### Computed formation energy and lattice parameter a for a set of crystals of space group P2_13 that contain selenium

For 7 crystals of space group P2_13 that contain selenium, the formation energy and lattice parameter a were calculated with MACE-MPA-0 in MACE 0.3.16, and the table gathers the results. One column stands apart: the mean atomic mass follows from the composition, not from the calculations.

<table>
<tr><th>crystal</th><th>mean atomic mass (u)</th><th>formation energy (eV/atom)</th><th>a (Å)</th></tr>
<tr><td>PdAsSe</td><td>86.77</td><td>-0.3702</td><td>6.141</td></tr>
<tr><td>NbPdSe</td><td>92.77</td><td>-0.1703</td><td>6.092</td></tr>
<tr><td>RhSbSe</td><td>101.21</td><td>-0.5592</td><td>6.256</td></tr>
<tr><td>PdSnSe</td><td>101.37</td><td>-0.4845</td><td>6.402</td></tr>
<tr><td>PdSbSe</td><td>102.38</td><td>-0.4210</td><td>6.394</td></tr>
<tr><td>PtSnSe</td><td>130.92</td><td>-0.5386</td><td>6.375</td></tr>
<tr><td>PdBiSe</td><td>131.46</td><td>-0.3866</td><td>6.527</td></tr>
</table>

- At the top stands PdBiSe, whose lattice parameter a of 6.527 Å is the largest in the table. At the other end lies NbPdSe, at 6.092 Å.
- In most rows, mean atomic mass and lattice parameter a move together: a higher mean atomic mass usually comes with a larger lattice parameter a.
- PtSnSe and PdSnSe do not fit the pattern. The mean atomic mass of PtSnSe, 130.92 u, is higher than that of PdSnSe, 101.37 u, but its lattice parameter a is smaller: 6.375 Å versus 6.402 Å.
- Replacing one element, step by step, by the one below it in the same group raises the lattice parameter a throughout: PdAsSe 6.141 Å, PdSbSe 6.394 Å, PdBiSe 6.527 Å.